**Crystals of three elements: maximum zone-centre phonon frequency without LO shift, mean nearest-neighbour distance and minimum optical phonon frequency**

This page collects 13 crystals of three elements together with their maximum zone-centre phonon frequency without LO shift, mean nearest-neighbour distance and minimum optical phonon frequency, which we calculated with PET-MAD-S 1.6 using UPET.

| crystal | structure | max. phonon at Γ, no LO shift (cm⁻¹) | mean nearest-neighbour distance (Å) | min. optical phonon at Γ (cm⁻¹) |
|---|---|---|---|---|
| Li2AlTl | Heusler | 337.06 | 2.842 | 126.85 |
| NbGa6W2 | C222 | 260.01 | 2.611 | −30.65 |
| Cs4PCl | P-6m2 | 147.59 | 3.532 | 30.18 |
| ZrNb3N4 | R-3m | 498.26 | 2.224 | −135.98 |
| W2SiC | P-6m2 | 619.69 | 2.300 | 139.73 |
| NbMo2N3 | P6_3/mmc | 541.44 | 2.188 | 89.00 |
| Sr2ClF3 | R3m | 335.59 | 2.508 | 67.40 |
| HgPbF3 | R3c | 325.11 | 2.421 | −147.67 |
| NbRuN2 | P4/mmm | 419.79 | 2.138 | −218.29 |
| TiNbAl2 | P3m1 | 375.32 | 2.822 | −37.33 |
| SrHfO3 | cubic perovskite | 588.50 | 2.228 | −25.57 |
| Si6GeSn3 | R3m | 465.02 | 2.453 | 40.71 |
| ZnHg2Te3 | I-4m2 | 172.41 | 2.751 | 22.47 |

Looking at the mean nearest-neighbour distance, the values span from 2.138 Å for NbRuN2 to 3.532 Å for Cs4PCl. Sorting the table by mean nearest-neighbour distance shows the maximum zone-centre phonon frequency without LO shift mostly falling, so crystals with a larger mean nearest-neighbour distance usually have a lower maximum zone-centre phonon frequency without LO shift. W2SiC and NbRuN2 break the pattern: W2SiC has the larger mean nearest-neighbour distance of the two (2.300 Å versus 2.138 Å), and still its maximum zone-centre phonon frequency without LO shift (619.69 cm⁻¹) is higher than that of NbRuN2 (419.79 cm⁻¹). Likewise, Li2AlTl has a larger mean nearest-neighbour distance than NbGa6W2, with 2.842 Å against 2.611 Å, and still its maximum zone-centre phonon frequency without LO shift of 337.06 cm⁻¹ is higher than the 260.01 cm⁻¹ found for NbGa6W2.

Any row of the table that contains a negative frequency marks an imaginary mode, and a structure with such a mode is not stable in the arrangement shown.